**Effective hole mass and effective electron mass of crystals of space group Cm that contain oxygen**

For this table I ran Quantum ESPRESSO 7.5 with rev-vdW-DF2 on 9 crystals of space group Cm that contain oxygen and took their effective hole mass and effective electron mass from the output. The mean atomic mass is not something I calculated. It follows directly from the formula.

| crystal | hole mass (mₑ) | mean atomic mass (u) | electron mass (mₑ) |
|---|---|---|---|
| MgGeO2 | 1.8 | 32.2 | 0.8 |
| MgSn3O4 | 2.2 | 55.6 | 0.4 |
| GeSnO2 | 1.1 | 55.8 | 0.4 |
| Ge3Sn5O8 | 1.7 | 58.7 | 0.4 |
| ZnSn7O8 | 2.4 | 64.0 | 0.5 |
| GeSn7O8 | 1.0 | 64.5 | 0.3 |
| CdSn3O4 | 1.6 | 66.6 | 0.4 |
| Sn8TeO7 | 0.9 | 74.3 | 0.7 |
| ZnPb3O4 | 0.5 | 93.9 | 0.6 |

Where the effective hole mass is larger, the mean atomic mass is mostly lower. An exception I noticed is ZnSn7O8: its effective hole mass of 2.4 mₑ is above the 1.8 mₑ of MgGeO2, but its mean atomic mass, 64.0 u, is higher than the 32.2 u I get for MgGeO2.